The table covers 6 crystals of space group C2/m. Their band gap and net spin moment per atom were not measured but calculated, using LDA+U as implemented in GPAW 26.7.0. The structures used here had first been relaxed with PBEsol. Mean atomic masses were taken from the formulas, not from the calculations.

```
crystal     band gap (eV)  mean atomic mass (u)  net moment per atom (μB)
Li2FeO3              0.00                    20                     0.667
Li3Al2NiO6           0.98                    19                     0.083
Li3TiAl2O6           0.00                    18                     0.083
NaVO2                1.67                    26                     0.000
FeRuBi2O6            0.00                    67                     0.505
FeCuO2               1.02                    38                     0.000
```

Where the band gap was larger, the net spin moment per atom was mostly smaller.